The values in the table were not taken from experiment but calculated with LDA (VWN) in FLEUR MaX-R8.1: they gave the band gaps of 9 crystals of four elements. Before these calculations, the crystal structures had been relaxed with HSE06. The column for mean atomic mass did not come from the calculations. It was worked out from the formula. Whether all of these crystals can actually be made was not settled by the calculations, and some of them exist only on paper.

\begin{tabular}{lrr}
\hline
crystal & band gap (eV) & mean atomic mass (u) \\
\hline
HgPb2SeS2 (P-3m1) & 0.16 & 126.3 \\
Mg2SiSnAs4 (I-4) & 0.93 & 61.9 \\
AgHgSI (Pmma) & 1.02 & 116.9 \\
AgHgSCl (Pmma) & 1.22 & 94.0 \\
SrCu4PbO4 (I-4m2) & 1.31 & 61.3 \\
KNaNb2O6 (P4/mmm) & 1.56 & 34.4 \\
Ba2HfTiO6 (P4/mmm) & 1.81 & 59.7 \\
Sr2NbAlO6 (Fm-3m) & 3.08 & 39.1 \\
Ca2ScTaO6 (Fm-3m) & 3.09 & 40.2 \\
\hline
\end{tabular}

On the whole, the band gap was smaller where the mean atomic mass was higher. For Ca2ScTaO6 compared with KNaNb2O6, the tendency was reversed. The mean atomic mass was 40.2 u against 34.4 u, while the band gap was 3.09 eV against 1.56 eV, so Ca2ScTaO6 had the higher mean atomic mass and still the larger band gap. We split the table into the 5 crystals that contain oxygen and the others. The mean band gap was 2.17 eV for the first group and 0.83 eV for the second. Of all entries, Ca2ScTaO6 had the largest band gap (3.09 eV) and HgPb2SeS2 the smallest band gap (0.16 eV).